Table of density and lattice parameter a for crystals of space group P-6m2 that contain gallium

ABINIT 10.8.3 calculations at the PBEsol level provide the density and lattice parameter a listed here for 11 crystals of space group P-6m2 that contain gallium.

| crystal | density (g/cm³) | a (Å) |
|---|---|---|
| TiGa2Ag | 7.65 | 2.91 |
| AlGaIn2O6 | 6.24 | 3.29 |
| Ga2CO | 6.00 | 3.49 |
| Y5GaN6 | 5.18 | 3.94 |
| Sc2GaInO6 | 5.16 | 3.41 |
| Sc2GaInSe6 | 4.93 | 4.28 |
| ScGaN2 | 4.89 | 3.54 |
| GaSb2P3 | 4.59 | 4.50 |
| BaAlGa | 4.48 | 4.44 |
| Sc5GaN6 | 4.09 | 3.65 |
| Sc2GaInS6 | 3.59 | 4.07 |

Lattice parameter a ranges from 2.91 Å for TiGa2Ag to 4.50 Å for GaSb2P3. Where the lattice parameter a is larger, the density tends to be lower.

Not every pair follows this. For Sc2GaInSe6, the lattice parameter a is larger than for Sc5GaN6 (4.28 Å against 3.65 Å), but the density is higher (4.93 g/cm³ against 4.09 g/cm³). Lattice parameter a rises at each step along Sc2GaInO6 3.41 Å, Sc2GaInS6 4.07 Å, Sc2GaInSe6 4.28 Å, where one element moves down its group. A mean lattice parameter a of 3.40 Å is found for the 3 crystals that contain oxygen, against 3.92 Å for the others.